# Computed lattice parameter c, elastic constant C44, elastic constant C33 and elastic constant C12 for crystals of space group P422

I computed the lattice parameter c, elastic constant C44, elastic constant C33 and elastic constant C12 for 9 crystals of space group P422 with MACE-MPA-0, using MACE, and collect the results in the following table.

| crystal | c (Å) | C44 (GPa) | C33 (GPa) | C12 (GPa) |
|---|---|---|---|---|
| HfNbGe2O8 | 4.7687 | 60 | 419.9 | 214.2 |
| ZrHfGe2O8 | 4.7816 | 60 | 452.1 | 202.6 |
| Mn2In8NiCu | 5.6124 | 25 | 75.2 | 46.7 |
| Mn2In8CuAg | 5.6654 | 20 | 76.2 | 46.0 |
| TaNbS8 | 6.1779 | 31 | 140.7 | 36.1 |
| HfWS8 | 6.3141 | 29 | 148.1 | 33.0 |
| HfWSe8 | 6.4795 | 24 | 120.9 | 26.7 |
| HfWTe8 | 6.7968 | 20 | 81.8 | 25.5 |
| ZrWTe8 | 6.8445 | 22 | 98.6 | 22.9 |

In this table ZrWTe8 has the largest lattice parameter c, 6.8445 Å, and HfNbGe2O8 the smallest, 4.7687 Å. I find that the order by elastic constant C12 is the exact reverse of the order by lattice parameter c for every crystal in the table.